Minimum direct gaps of crystals that contain tin

In this section we look at 10 crystals that contain tin, whose minimum direct gaps were calculated with optB88-vdW in CP2K and are given in the table below. The crystal structures used here had been relaxed beforehand with PBE+D3(BJ). Only the mean atomic mass stands apart from the calculated values, because it is determined by the formula.

| crystal | structure | mean atomic mass (u) | minimum direct gap (eV) |
|---|---|---|---|
| ZrHfSnSe6 | P3m1 | 95.8 | 0.936 |
| HfSn2Se2S4 | Cm | 78.0 | 0.927 |
| PtSnSe2S2 | P3m1 | 89.3 | 1.032 |
| Sn5Se3S7 | Cm | 70.3 | 0.986 |
| ZrHfSn2S8 | Pm | 63.6 | 1.126 |
| HfSnS4 | P3m1 | 70.9 | 1.645 |
| Sn2SeS3 | P3m1 | 68.8 | 1.036 |
| Sn2Se3S | P3m1 | 84.4 | 0.918 |
| PtSn2Se2S4 | C2/m | 79.9 | 0.829 |
| MgSnO2 | Pm | 43.8 | 1.823 |

We can see a general tendency here: where the mean atomic mass is higher, the minimum direct gap is mostly smaller. ZrHfSnSe6 is one case that doesn't fit. Its mean atomic mass of 95.8 u is higher than the 79.9 u of PtSn2Se2S4. Its minimum direct gap of 0.936 eV is larger than the 0.829 eV of PtSn2Se2S4. Although the mean atomic mass of Sn5Se3S7, 70.3 u, is close to that of HfSnS4, 70.9 u, the minimum direct gap of the two is clearly different: 0.986 eV against 1.645 eV.

Whether all of these crystals can be made is not something calculations of this kind reveal, and some exist only on paper.